Using SIESTA with LDA, the gap between filled and empty levels and maximum atomic spin moment were calculated for 8 point defects in crystals that contain iodine, and the results are gathered in the table. The structures used here come from a prior relaxation with PBEsol.

| crystal | crystal structure | defect | gap between filled and empty levels (eV) | max. spin moment of an atom (μB) |
|---|---|---|---|---|
| MgI2 | – | Mg vacancy, sheet, cell of 35 atoms | 0.0 | 0.216 |
| Cs2Mg2I3Br3 | P-6m2 | Cu-doped, cell of 30 atoms | 0.2 | 0.324 |
| NaI | rock salt | H interstitial, cell of 33 atoms | 1.2 | 0.503 |
| Ag5IO6 | R-3c | O interstitial, cell of 25 atoms | 0.0 | 0.577 |
| K2PtI6 | P4/mnc | Se-doped, cell of 36 atoms | 0.0 | 0.638 |
| Rb2ICl | P4/mmm | Te-doped, cell of 32 atoms | 0.4 | 0.669 |
| KI | Immm | S-doped, −2.25% biaxial strain in the (110) plane, cell of 32 atoms | 0.0 | 0.806 |
| Rb2IBrO6 | R3m | 4.17% N | 0.1 | 0.836 |

For these crystals, the maximum atomic spin moment and the gap between filled and empty levels appear to vary independently of each other.